## Calculated surface energy relative to the bulk and H2 and band gap of films that contain germanium

We calculated the surface energy relative to the bulk and H2 and band gap of 8 films that contain germanium with PBEsol. The calculations were run in Quantum ESPRESSO. The results are in the table.

```
crystal	crystal structure	film	surface energy against bulk and H2 (J/m²)	band gap (eV)
Si2GeSn(11-20)	R3m	4.1 Å, H-capped	0.17	1.93
SiGe3Sn2(11-20)	P3m1	4.2 Å, H-capped	0.30	1.69
Si3Ge2Sn(11-20)	P3m1	6.0 Å, H-capped	0.20	1.39
Si5Ge(11-20)	P3m1	7.8 Å, H-capped	0.16	1.11
SiGeSn2(11-20)	R3m	8.6 Å, H-capped	0.35	0.88
Si3Ge2C(100)	I-4m2	5.5 Å, H-capped	-0.19	0.47
GeSn(10-10)	wurtzite	11.2 Å, H-capped	0.35	0.41
Si3Ge(010)	Cc	13.4 Å, H-capped	0.16	0.00
```

We see no clear link between the band gap and the surface energy relative to the bulk and H2 here. 5 crystals in the table contain tin. Their mean surface energy relative to the bulk and H2 is 0.27 J/m². The other crystals have a mean surface energy relative to the bulk and H2 of 0.04 J/m².